Crystals of space group Pmc2_1 compared by formation energy and density of states near the Fermi level

For 9 crystals of space group Pmc2_1 we calculated the formation energy and density of states near the Fermi level with PBEsol, using VASP 6.6.1. The results are collected in the table below. Do not count the mean atomic mass among the computed results. It is fixed by the formula.

```
crystal   formation energy (eV/atom)  DOS within 0.2 eV of the Fermi level (states/eV per atom)  mean atomic mass (u)
Ti2SiC                        -0.570                                                      0.263                 33.96
Fe2SiP                        -0.628                                                      0.710                 42.69
AlBSbN                        -0.191                                                      0.118                 43.39
ScVSiGe                       -0.518                                                      0.402                 49.15
ZrPdSi2                       -0.613                                                      0.373                 63.45
TiWSi2                        -0.448                                                      0.696                 71.97
Rh2SiGe                       -0.718                                                      0.349                 76.63
TaAl2Pt                       -0.463                                                      0.501                107.50
PtIrSiGe                      -0.608                                                      0.149                122.00
```

The highest formation energy in the table belongs to AlBSbN, and the lowest formation energy belongs to Rh2SiGe. The formation energy and the density of states near the Fermi level of these crystals do not follow each other in any clear way.